The 11 oxygen vacancies in the table were treated with PBEsol in the unnamed code, and their gap between filled and empty levels, maximum shift of a host atom and outward shift of the neighbours are given as calculated.

| crystal | crystal structure | defect | gap between filled and empty levels (eV) | max. shift of a host atom (Å) | mean outward shift of neighbours (Å) |
|---|---|---|---|---|---|
| ScV2AgO7 | C2 | O vacancy (site 3 of 4), cell of 32 atoms | 0.00 | 0.97 | 0.966 |
| Sr2CrClO4 | Pbcm | O vacancy (site 2 of 2), cell of 31 atoms | 0.00 | 0.19 | 0.148 |
| VSeO4 | P2_1/c | O vacancy (next to 1 Se and 2 V), cell of 47 atoms | 0.19 | 0.23 | -0.056 |
| CaZn5O6 | P3m1 | O vacancy (site 2 of 6), cell of 35 atoms | 0.86 | 0.33 | -0.184 |
| ZrO2 | P4_2/nmc | O vacancy, cell of 47 atoms | 1.09 | 0.15 | -0.092 |
| ZnCdSn2O6 | R3 | O vacancy (4-fold site), cell of 39 atoms | 1.22 | 0.28 | -0.055 |
| HfO2 | Pca2_1 | O vacancy (4-fold site), cell of 23 atoms | 1.35 | 0.07 | -0.009 |
| CuPbAsO4 | P-1 | O vacancy (site 1 of 4), cell of 27 atoms | 1.77 | 0.23 | -0.233 |
| Ge2N2O | Cmc2_1 | O vacancy, cell of 29 atoms | 2.68 | 0.30 | -0.265 |
| NaMgBO3 | C2/c | O vacancy (5-fold site), cell of 35 atoms | 2.72 | 0.18 | -0.178 |
| LiH3C3N3ClO3 | R3m | O vacancy, cell of 27 atoms | 3.25 | 0.20 | -0.197 |

Crystals with a larger gap between filled and empty levels tend to have a smaller outward shift of the neighbours. One departure from this trend concerns the O vacancy in HfO2 and the O vacancy in CaZn5O6. Although the gap between filled and empty levels of the O vacancy in HfO2 is larger (1.35 eV versus 0.86 eV), its outward shift of the neighbours is larger (-0.009 Å versus -0.184 Å).